## Calculated effective hole mass, band gap and formation energy of crystals that contain potassium

Calculations with PBE+D3(BJ) in VASP provided the effective hole mass, band gap and formation energy for the 6 crystals that contain potassium in the following table. No calculation is needed for the mean atomic mass, which is determined by the formula.

```
crystal,hole mass (mₑ),band gap (eV),mean atomic mass (u),formation energy (eV/atom)
K4SrSe2F2 (P4/mmm),2.3,1.216,48.88,-1.7039
KYTaBiO6 (P4mm),1.1,1.537,61.39,-2.4331
KYI2F2 (R3m),0.8,0.448,69.97,-2.5356
K4PbCS (R3m),5.0,0.989,58.24,0.0075
KLiH2O2 (C2),3.0,3.414,13.34,-1.3853
K2AuF5 (Cmcm),3.0,0.678,46.27,-1.9425
```

At 5.0 mₑ, the effective hole mass of K4PbCS is the largest in the table, while KYI2F2 has the smallest, 0.8 mₑ. On the whole, the effective hole mass follows the formation energy, with a higher formation energy usually accompanied by a larger effective hole mass. For K4SrSe2F2 and K2AuF5, the tendency is reversed. Although K4SrSe2F2 has the higher formation energy (-1.7039 eV/atom against -1.9425 eV/atom), its effective hole mass of 2.3 mₑ is smaller than that of K2AuF5, 3.0 mₑ.